# Volume per atom, density and band gap of crystals of space group P2

The volume per atom, density and band gap of 11 crystals of space group P2 were calculated with PBEsol, using VASP 6.6.1, and are collected in the table.

```
crystal	volume per atom (Å³)	density (g/cm³)	band gap (eV)
TaNbBi2O8	13.1	8.64	2.374
In7Cu2Ag2Au	20.0	9.31	0.000
Zr2Si3GeO12	15.1	3.25	4.258
ZrHfTi2Si4Ge4	15.7	6.76	0.000
ScTaNbAlO8	10.8	6.06	3.274
ZrWSi4	14.6	7.32	0.000
TiGe3O8	9.5	5.74	2.636
TaAl2PO8	9.0	6.03	3.506
Ge3SnO8	9.9	6.49	1.615
InCuW2O8	11.6	8.07	0.632
AgAu2PdSn16	24.6	8.47	0.000
```

Crystals with a higher density tend to have a smaller band gap. The tendency does not hold for TaNbBi2O8 relative to ZrHfTi2Si4Ge4: with 8.64 g/cm³ against 6.76 g/cm³, TaNbBi2O8 has the higher density, but its band gap of 2.374 eV is larger than that of ZrHfTi2Si4Ge4, 0.000 eV. A mean band gap of 2.614 eV is found for the 7 crystals that contain oxygen, against 0.000 eV for the rest.